Point defects in crystals that contain sulfur: maximum shift of a host atom and outward shift of the neighbours

Here 11 point defects in crystals that contain sulfur are set side by side by their maximum shift of a host atom and outward shift of the neighbours. Every value was computed with PBE using GPAW 26.7.0.

```
crystal,crystal structure,defect,max. shift of a host atom (Å),mean outward shift of neighbours (Å)
Mn2AsPS6,–,"S vacancy (next to 1 P), sheet, cell of 29 atoms",0.4,-0.41
NaYS2,R-3m,"Y-on-Na antisite, cell of 28 atoms",0.1,-0.12
As4Se3S3,–,"Se vacancy (site 3 of 3), sheet, cell of 29 atoms",0.6,-0.10
KLi2PS4,I-42m,"Li-on-P antisite, cell of 32 atoms",0.9,-0.08
ZnS,P3m1,"Zn vacancy (site 1 of 8), cell of 47 atoms",0.1,-0.04
Hf3Se2S4,–,"S-on-Se antisite (site 1 of 2), sheet, cell of 27 atoms",0.0,-0.01
Pb2SeS,R-3m,"S-on-Pb antisite, cell of 28 atoms",0.4,0.01
BaTaS3,P6_3/mmc,"S vacancy, cell of 29 atoms",0.2,0.16
Cd2SeS,R-3m,"S vacancy, cell of 27 atoms",0.2,0.23
Ge2TeS,Cm,"S-on-Ge antisite (next to 2 S and 1 Te), cell of 36 atoms",0.6,0.33
Be2Cd2TeS3,P3m1,"S vacancy (next to 1 Be), cell of 31 atoms",0.9,0.91
```

Knowing the maximum shift of a host atom of a crystal here says little about its outward shift of the neighbours, as the two do not follow each other in any clear way. The outward shift of the neighbours spans a range from -0.41 Å for the S vacancy in Mn2AsPS6 up to 0.91 Å for the S vacancy in Be2Cd2TeS3.